For 8 point defects in crystals that contain zirconium, the outward shift of the neighbours, maximum shift of a host atom and defect formation energy were calculated with LDA, using GPAW 26.7.0, and are collected in the table that follows.

```
crystal    crystal structure                                                                  defect  mean outward shift of neighbours (Å)  max. shift of a host atom (Å)  defect formation energy (eV)
ZrHfO4                 P-4m2  Zr vacancy, −0.75% biaxial strain in the (001) plane, cell of 23 atoms                                  0.09                            0.3                          17.5
Zr3TiC4                Pm-3m                                            Ti vacancy, cell of 31 atoms                                  0.18                            0.2                           8.6
Zr3NbO8                 Pmm2                               O vacancy (site 2 of 6), cell of 23 atoms                                 -0.08                            0.3                           5.8
ZrSiS                 P4/nmm                                            Zr vacancy, cell of 23 atoms                                 -0.01                            0.1                           4.8
Zr2Ge2SeS               P4mm        Ge-on-Zr antisite (next to 4 Ge, 4 S and 1 Se), cell of 24 atoms                                  0.04                            0.1                           4.0
ZrNbO4                 P-4m2                                     Nb-on-Zr antisite, cell of 24 atoms                                 -0.03                            0.1                           3.2
ZrBeSi              P6_3/mmc                                     Be-on-Si antisite, cell of 24 atoms                                 -0.07                            0.1                           1.6
ZrS2                       –                                      S vacancy, sheet, cell of 35 atoms                                  0.39                            0.4                           0.5
```

In this table, the defect formation energy and the maximum shift of a host atom show no clear relation to each other. Grouping the table, we obtain a mean defect formation energy of 8.8 eV for the 3 crystals that contain oxygen and of 3.9 eV for all others. We treat the defects as neutral and give their energies for the exchange of atoms with the pure elements.